Calculations with PBEsol in VASP gave the density, volume per atom and band gap shown here. The set covers 15 crystals of space group R-3.

```
crystal      density (g/cm³)  volume per atom (Å³)  band gap (eV)
ScInBi2O6                7.8                14.280            2.7
Y3Pd4                    8.2                19.931            0.0
NaNbO3                   4.3                12.800            4.1
AlInS3                   4.1                19.408            1.5
LaFe2BiO6                6.2                14.779            0.2
Na8HfO6                  4.0                12.767            2.6
SiSn3O8                  7.0                10.121            1.3
RbSbF6                   4.0                16.489            5.0
BaNi2N2O8                5.0                10.456            1.2
Pd3PtSe8                 8.2                19.299            0.0
TiFeBi2O6                8.5                12.090            0.0
NiMo6Se8                 7.4                18.926            0.0
CuGeO3                   6.2                 9.796            0.0
SnPb6S7                  7.4                25.404            0.0
Li16Ta2As8O              3.9                17.062            1.7
```

Top of the range in density: TiFeBi2O6, 8.5 g/cm³. Bottom: Li16Ta2As8O, 3.9 g/cm³. A higher density usually goes with a smaller band gap in this table. The trend fails for ScInBi2O6 against BaNi2N2O8. Density: 7.8 g/cm³ and 5.0 g/cm³. Band gap: 2.7 eV and 1.2 eV. The band gap of ScInBi2O6 is larger despite the higher density. Among the 3 crystals that contain bismuth, the mean density is 7.5 g/cm³. Among the others it is 5.8 g/cm³.